### Band gap and effective hole mass calculated for crystals of four elements

Calculations with PBE+U, run in SIESTA, gave the band gap and effective hole mass of 10 crystals of four elements, which are listed in the table. Before these calculations, the structures were relaxed with PBE. Unlike the other columns, the mean atomic mass did not come from the calculations. It followed directly from the formula.

| crystal | structure | band gap (eV) | mean atomic mass (u) | hole mass (mₑ) |
|---|---|---|---|---|
| TiSiN2O | Cm | 2.45 | 24 | 1.549 |
| Zn2GeSnO6 | R3 | 1.66 | 42 | 2.540 |
| ZnCdCu2F8 | Cmme | 2.76 | 38 | 1.663 |
| Li2NbBiO6 | R-3 | 1.16 | 41 | 2.293 |
| Zr2HfSiO8 | I-4 | 4.02 | 43 | 2.181 |
| HfTi2GeO8 | Imm2 | 1.71 | 40 | 1.936 |
| Zr2TiSiO8 | Cmm2 | 2.32 | 32 | 2.259 |
| Mg2TiGeO6 | R3 | 3.56 | 27 | 1.727 |
| LiMn2N2F2 | Cm | 0.68 | 26 | 6.707 |
| MgSi2GeO6 | R3 | 3.59 | 25 | 1.614 |

Across the table, the band gap was generally smaller for crystals whose effective hole mass was larger. Comparing Zr2HfSiO8 with TiSiN2O went against the tendency: the effective hole mass of Zr2HfSiO8 was larger (2.181 mₑ against 1.549 mₑ), yet its band gap was larger (4.02 eV against 2.45 eV). The 4 crystals that contain silicon had a mean band gap of 3.09 eV, against 1.92 eV for the remaining crystals.